We start with 16 crystals of three elements. Their band gaps were calculated with MN15-L in VASP 6.6.1, and the table shows the results. The structures themselves come from an earlier relaxation with HSE06, not from the method used for the properties. The column with the mean atomic mass follows from the formula alone, not from the calculations.

```
crystal	structure	band gap (eV)	mean atomic mass (u)
ZnAl2Se4	I-42m	2.87	62
CdPbO3	R-3	0.49	74
B2SbAs	P3m1	0.73	55
B2SbAs	Cm	0.78	55
AlCuO2	P6_3/mmc	2.23	31
IrSbSe	P2_13	1.42	131
La2NiO4	I4/mmm	0.70	57
TaCd2N3	C2/m	1.44	75
Li2SnTe3	Cm	0.47	86
Li2SnTe3	Imm2	0.88	86
LaAuTe2	Pnnm	1.47	148
RhSbSe	P2_13	0.83	101
GaCuSe2	I-42d	0.95	73
Li2SnTe3	Cc	1.57	86
La2NiS4	I4/mmm	0.42	66
AlCuSe2	P6_3/mmc	1.50	62
```

There is no obvious tendency connecting mean atomic mass and band gap in this table, so one cannot be used to guess the other. Averaged over the 3 crystals that contain aluminium, the band gap is 2.20 eV. For the remaining crystals the average is 0.93 eV. The band gap ranges from 0.42 eV for La2NiS4 up to 2.87 eV for ZnAl2Se4.